**Table of films that contain gallium with their computed surface energy, mean nearest-neighbour distance and band gap**

For 17 films that contain gallium we calculated the surface energy, mean nearest-neighbour distance and band gap with PBEsol in Quantum ESPRESSO 7.5, and the table collects the results.

```
crystal           crystal structure    film  surface energy (J/m²)  mean nearest-neighbour distance (Å)  band gap (eV)
Zr2GaSb(010)                   Amm2   7.7 Å                   1.85                               2.7776           0.00
GaInSb2(11-20)                 P3m1   6.7 Å                   0.43                               2.6843           0.47
Ga2Cu(001)                   P4/mmm   5.8 Å                   1.03                               2.6157           0.00
GaAu(100)                      Pnma  12.1 Å                   1.03                               2.5974           0.00
Li2GaRh(110)                  F-43m   4.2 Å                   1.01                               2.4918           0.00
Ga3As2P(10-10)               P6_3mc   6.8 Å                   0.62                               2.3672           1.05
GaInS3(001)                    C2/m  14.0 Å                   0.70                               2.3406           0.00
ScAlGaN3(010)                  Imm2   6.5 Å                   1.12                               2.0726           1.88
Sc2AlGaN4(110)               P4/mmm   8.7 Å                   1.08                               2.0688           0.49
ScGaN2(11-20)                   R3m   9.9 Å                   1.45                               1.9515           1.68
ScGaO3(10-10)              P6_3/mmc   5.7 Å                   0.89                               1.9392           1.41
GaInN2(11-20)                   R3m   5.0 Å                   1.55                               1.9332           0.59
AlGaInN3(010)                    Cm   9.7 Å                   1.82                               1.9080           1.19
GaInCu2O4(10-10)              P-3m1  10.9 Å                   0.61                               1.8873           0.40
Al2GaN3(010)                   Imm2  14.1 Å                   2.43                               1.8740           2.29
Al5GaN6(10-10)                 P31m   4.7 Å                   2.48                               1.8306           1.96
GaBSO2(010)                    Ima2  18.0 Å                   0.47                               1.6601           1.19
```

If you sort by mean nearest-neighbour distance, the band gap tends to drop as you go along. It is a tendency, not a strict rule. ScAlGaN3(010) and GaInCu2O4(10-10) go against the trend. ScAlGaN3(010) has the larger mean nearest-neighbour distance of the two (2.0726 Å versus 1.8873 Å), but its band gap of 1.88 eV is larger than the 0.40 eV we get for GaInCu2O4(10-10).